For 20 point defects in crystals that contain silicon, the density of states near the Fermi level, substitution energy, change in volume per atom and distance to the site's neighbours were calculated with HSE06 using the unnamed plane-wave code, and the results are collected in the table below.

```
crystal    crystal structure                      defect  DOS within 0.4 eV of the Fermi level (states/eV per atom)  substitution energy (eV)  change in volume (%)  mean distance to neighbours (Å)
Zr5Si3              P6_3/mcm  Ge-doped, cell of 48 atoms                                                       0.37                     0.011                   0.2                           2.9385
VMo4Si2Ge             I4/mcm  Al-doped, cell of 32 atoms                                                       0.42                    -0.364                   0.1                           2.6104
CoSi2               fluorite  Mo-doped, cell of 24 atoms                                                       0.18                     1.548                   2.7                           2.5125
TiCoSi                 P-62m  Ni-doped, cell of 27 atoms                                                       0.34                    -0.528                   0.3                           2.6174
Ta2Si                 I4/mcm  Hf-doped, cell of 24 atoms                                                       0.42                    -0.090                   0.9                           3.0342
SrPt2Si               P6_222  La-doped, cell of 36 atoms                                                       0.32                    -0.774                  -0.1                           3.5133
YSi2                I4_1/amd  Ge-doped, cell of 30 atoms                                                       0.34                     0.088                   0.8                           2.4562
Pt2Si3              P6_3/mmc  Ga-doped, cell of 40 atoms                                                       0.23                    -0.646                   0.4                           2.6740
NbWSi2C4                P3m1   N-doped, cell of 32 atoms                                                       0.19                    -1.655                  -0.6                           2.0596
Nb3Si                  Pm-3n  As-doped, cell of 32 atoms                                                       0.83                    -0.254                   0.2                           2.8628
Pt2Si                 I4/mmm  Zn-doped, cell of 24 atoms                                                       0.24                     1.857                   0.5                           2.7006
NiSi2               fluorite  Ta-doped, cell of 24 atoms                                                       0.27                     2.993                   4.6                           2.5103
FeSi               CsCl type  Sb-doped, cell of 32 atoms                                                       0.32                     4.541                   3.8                           2.4377
TiSi                    Pnma  Pt-doped, cell of 32 atoms                                                       0.36                     0.402                   1.6                           2.6031
Hf3Si2                P4/mbm  Al-doped, cell of 30 atoms                                                       0.52                     1.315                   0.6                           2.7796
Y5Si3               P6_3/mcm  Ga-doped, cell of 32 atoms                                                       0.43                     0.510                   0.7                           3.2177
Pd2Si                  P-62m  Ni-doped, cell of 27 atoms                                                       0.18                     0.471                  -1.2                           2.3262
RuSi               CsCl type  Ag-doped, cell of 32 atoms                                                       0.20                     4.934                   1.8                           2.5949
MoSi2                 I4/mmm  Al-doped, cell of 27 atoms                                                       0.16                     0.270                   0.6                           2.6321
ZrCo2Si2              I4/mmm  Bi-doped, cell of 25 atoms                                                       0.30                     5.016                   2.5                           2.9900
```

On the whole, the change in volume per atom is larger where the substitution energy is higher. Compared with Ga-doped Pt2Si3, Ni-doped Pd2Si has the higher substitution energy (0.471 eV against -0.646 eV) and nevertheless the smaller change in volume per atom (-1.2 % against 0.4 %), contrary to the tendency. The highest substitution energy in the table belongs to Bi-doped ZrCo2Si2, at 5.016 eV, while the lowest is that of N-doped NbWSi2C4, at -1.655 eV. The defects considered are neutral. Their energies are given for atoms exchanged with the pure elements.